### Crystals of two elements: band gap and effective hole mass from calculation

For 17 crystals of two elements, the band gap and effective hole mass were computed with GLLB-SC in GPAW 26.7.0, and the results appear in the table. All crystal structures had been relaxed beforehand using r2SCAN.

| crystal | structure | band gap (eV) | hole mass (mₑ) |
|---|---|---|---|
| Li2O | antifluorite | 9.25 | 2.425 |
| ZnF2 | P6_222 | 8.30 | 2.238 |
| LiI | rock salt | 7.05 | 0.725 |
| KI | CsCl type | 6.32 | 0.926 |
| PbCl2 | rutile | 5.16 | 1.264 |
| Ga2O3 | R-3c | 4.91 | 1.531 |
| Hf3N4 | I-43d | 3.70 | 1.401 |
| AlP | wurtzite | 3.30 | 0.509 |
| NaS | P6_3/mmc | 2.81 | 1.266 |
| CdTe | wurtzite | 1.38 | 0.243 |
| SnC | P6_3mc | 1.24 | 0.223 |
| Ga3Os | P4_2/mnm | 1.17 | 0.369 |
| GaAs | wurtzite | 0.96 | 0.126 |
| GeTe | R3m | 0.88 | 0.225 |
| SiGe2 | I-4m2 | 0.86 | 0.129 |
| Si5Sn | Imm2 | 0.66 | 0.211 |
| Si5Sn | P3m1 | 0.30 | 0.207 |

Among these crystals, Li2O had the largest band gap, at 9.25 eV, and Si5Sn (P3m1) the smallest, at 0.30 eV. Crystals with a larger band gap mostly had a larger effective hole mass as well. A counterexample came from LiI and Hf3N4: with 7.05 eV the band gap of LiI was larger than the 3.70 eV of Hf3N4, but its effective hole mass of 0.725 mₑ was smaller than 1.401 mₑ. The mean band gap was 0.61 eV for the 3 crystals that contain silicon and 4.03 eV for the remainder.